**Computed shear modulus and elastic constant C11 of crystals of space group P4/mmm**

The table below lists the shear modulus and elastic constant C11 of 18 crystals of space group P4/mmm. I calculated all values with SevenNet-0 in SevenNet.

| crystal | shear modulus (GPa) | C11 (GPa) |
|---|---|---|
| TaNbC2 | 133.9 | 474 |
| Ba3Hf2TaO9 | 85.0 | 296 |
| Ba2TiTaO6 | 84.4 | 282 |
| BaHfSnPbO6 | 82.1 | 280 |
| BaSr2Nb3O9 | 69.5 | 309 |
| LiNiO2 | 62.4 | 204 |
| Sr2ZrIrO6 | 62.0 | 264 |
| SrCaTa2O6 | 59.0 | 352 |
| TaAlRu2 | 57.6 | 350 |
| TiNbCo6 | 57.0 | 234 |
| CsLaPb2O6 | 54.8 | 189 |
| Sr3MgO4 | 53.3 | 152 |
| BaFeCO2 | 45.1 | 144 |
| Mn6AlGaC2 | 39.9 | 247 |
| GePb3S4 | 26.3 | 83 |
| TiNb3Ru4 | 24.0 | 248 |
| Cd2TeSe | 19.5 | 80 |
| Ta4CoRu | 14.8 | 195 |

On the whole, the shear modulus is higher where the elastic constant C11 is higher, though not in every case. Compare TiNb3Ru4 with CsLaPb2O6. Although TiNb3Ru4 has the higher elastic constant C11, 248 GPa against 189 GPa, its shear modulus of 24.0 GPa is lower than that of CsLaPb2O6, 54.8 GPa. I find the highest elastic constant C11 for TaNbC2, 474 GPa, and the lowest for Cd2TeSe, 80 GPa.